This table holds calculated work function and density of states near the Fermi level for 6 films with (100) faces, obtained with AM05 in Quantum ESPRESSO. The structures had been relaxed beforehand with PBEsol.

```
crystal       crystal structure    film  work function (eV)  DOS within 0.2 eV of the Fermi level (states/eV per atom)
TaCrO4(100)                Cmmm   9.7 Å               4.683                                                        0.4
PdPtSi2(100)             Pmn2_1   5.3 Å               4.657                                                        0.4
SnSb(100)                 I-4m2  14.9 Å               4.143                                                        0.5
VRuO4(100)                 Cmmm  13.0 Å               5.223                                                        0.6
MoSi2(100)               I4/mmm   8.0 Å               4.751                                                        0.6
HfTiSi2(100)             Pmn2_1   7.4 Å               3.725                                                        0.6
```

Across the table, the density of states near the Fermi level gave no clear indication of the work function. VRuO4(100) had the largest work function, 5.223 eV, and HfTiSi2(100) the smallest, 3.725 eV.